Calculated maximum atomic spin moment, density of states near the Fermi level and degree of spin polarisation near the Fermi level for crystals of space group P-6m2

Calculated values only: maximum atomic spin moment, density of states near the Fermi level and degree of spin polarisation near the Fermi level of 14 crystals of space group P-6m2, obtained with VASP at the r2SCAN level. The crystal structures were relaxed beforehand with PBE.

\begin{tabular}{lrrr}
\hline
crystal & max. spin moment of an atom (μB) & DOS within 0.2 eV of the Fermi level (states/eV per atom) & degree of spin polarisation (\%) \\
\hline
Mn2BiSb & 3.83 & 0.388 & 5 \\
CoCuRu2 & 1.74 & 0.820 & 14 \\
InCo2Sb & 1.28 & 0.542 & 14 \\
Cr6CoCu & 1.38 & 1.264 & 22 \\
NbCo6W & 0.75 & 0.455 & 26 \\
TaCo6W & 0.74 & 0.435 & 30 \\
Mn2CdSb & 3.92 & 0.687 & 53 \\
CrW2N3 & 2.45 & 0.524 & 56 \\
FeBC & 2.86 & 0.211 & 62 \\
Co3Cu & 1.86 & 0.892 & 71 \\
Fe5Pd & 2.85 & 0.972 & 71 \\
InCo4Ge & 1.91 & 0.981 & 72 \\
Fe5Ni & 2.67 & 0.992 & 74 \\
Mn3Al3Rh2 & 3.87 & 0.256 & 80 \\
\hline
\end{tabular}

Plotted against each other, density of states near the Fermi level and maximum atomic spin moment show no clear pattern for these crystals. The 3 crystals that contain copper have a mean density of states near the Fermi level of 0.992 states/eV per atom. The others average 0.586 states/eV per atom. The density of states near the Fermi level ranges from 0.211 states/eV per atom for FeBC to 1.264 states/eV per atom for Cr6CoCu.